## Substitution energy and density of states near the Fermi level computed for point defects in crystals that contain copper

Calculated quantities: substitution energy and density of states near the Fermi level. Set: 12 point defects in crystals that contain copper. Method: r2SCAN. Program: VASP.

| crystal | crystal structure | defect | substitution energy (eV) | DOS within 0.4 eV of the Fermi level (states/eV per atom) |
|---|---|---|---|---|
| CuSn2Sb3 | Cc | Pb-doped, cell of 36 atoms | 0.227 | 0.14 |
| CaCuO2 | P4/mmm | Ga-doped, cell of 32 atoms | -1.699 | 0.15 |
| SrCu4As2 | R-3m | K-doped, cell of 28 atoms | 1.419 | 0.20 |
| Cu2GeSe3 | Imm2 | P-doped, cell of 30 atoms | 0.631 | 0.23 |
| LaCu2Si2 | I4/mmm | As-doped, cell of 25 atoms | -0.569 | 0.23 |
| Cu4Pd | P4_2/m | Li-doped, cell of 40 atoms | -0.485 | 0.29 |
| Cu2Sb | P4/nmm | Ga-doped, cell of 24 atoms | 0.134 | 0.30 |
| Mg6GaCu | Amm2 | Mn-doped, cell of 32 atoms | 0.106 | 0.33 |
| Cu3AsS4 | I-42m | Si-doped, cell of 32 atoms | -2.109 | 0.34 |
| Al12CuRu | Amm2 | Zn-doped, cell of 56 atoms | 0.227 | 0.38 |
| TiAlCu2 | Heusler | Si-doped, cell of 32 atoms | 0.642 | 0.43 |
| Ti2Cu | I4/mmm | Ta-doped, cell of 27 atoms | 0.391 | 0.74 |

The highest density of states near the Fermi level in the table belongs to Ta-doped Ti2Cu (0.74 states/eV per atom), the lowest to Pb-doped CuSn2Sb3 (0.14 states/eV per atom). Sorting the entries by density of states near the Fermi level does not produce any recognizable order in substitution energy.